**Crystals of space group P-3m1 that contain selenium compared by formation energy and lattice parameter a**

VASP 6.6.1 calculations with PBE+rVV10L give the formation energy and lattice parameter a of the 9 crystals of space group P-3m1 that contain selenium listed here. Mean atomic masses are taken from the formulas rather than computed.

| crystal | formation energy (eV/atom) | a (Å) | mean atomic mass (u) |
|---|---|---|---|
| WTeSe | −0.272 | 3.4190 | 130.14 |
| SnTeSe | −0.140 | 3.9844 | 108.43 |
| MoTeSe | −0.444 | 3.4191 | 100.84 |
| ReSeS | −0.225 | 3.1810 | 99.08 |
| WSeS | −0.709 | 3.2346 | 98.29 |
| Ge2Sb2Se5 | −0.269 | 4.0239 | 87.07 |
| TiSn2Se6 | −0.585 | 3.7607 | 84.35 |
| Sc2Ge2Se5 | −1.013 | 3.9225 | 70.00 |
| MoSeS | −0.813 | 3.2348 | 68.99 |

- Extremes of lattice parameter a: Ge2Sb2Se5 at 4.0239 Å and ReSeS at 3.1810 Å.
- Here the lattice parameter a does not follow the formation energy in any evident way.
- Crystals that contain sulfur (3 in total) average 3.2168 Å in lattice parameter a, the others 3.7549 Å.